## Surface energy and electron affinity of films that contain zinc

Listed below are the surface energy and electron affinity of 9 films that contain zinc. All values were obtained from PBEsol calculations in Quantum ESPRESSO.

```
crystal          crystal structure    film  surface energy (J/m²)  electron affinity (eV)
Ta2ZnO6(001)              P4_2/mnm   9.2 Å                  1.889                    4.90
ZnBe3O4(110)                  Amm2   6.4 Å                  1.317                    3.57
ZnCdO2(010)                 Pmc2_1   6.0 Å                  0.764                    5.03
ZnSnO3(001)                   C2/m  17.7 Å                  0.680                    6.38
Mg2ZnCdO4(110)                P4mm  11.0 Å                  0.621                    3.62
Zn4CdSe4S(100)                Imm2   6.0 Å                  0.446                    3.84
Zn2SeS(010)                     Cm   9.7 Å                  0.402                    3.66
Zn5TeSe2S2(100)               Imm2   8.0 Å                  0.391                    3.74
ZnHgSeS(11-20)                P3m1   4.0 Å                  0.198                    3.89
```

Ta2ZnO6(001) has the highest surface energy of all entries, 1.889 J/m², while ZnHgSeS(11-20) has the lowest surface energy, 0.198 J/m². No clear relation between the electron affinity and the surface energy is apparent in this table.

With electron affinity values of 3.57 eV and 3.62 eV, ZnBe3O4(110) and Mg2ZnCdO4(110) are nearly identical in this respect, yet their surface energy values, 1.317 J/m² and 0.621 J/m², differ clearly. For the 4 crystals that contain sulfur, the mean surface energy is 0.359 J/m². For the remaining crystals it is 1.054 J/m².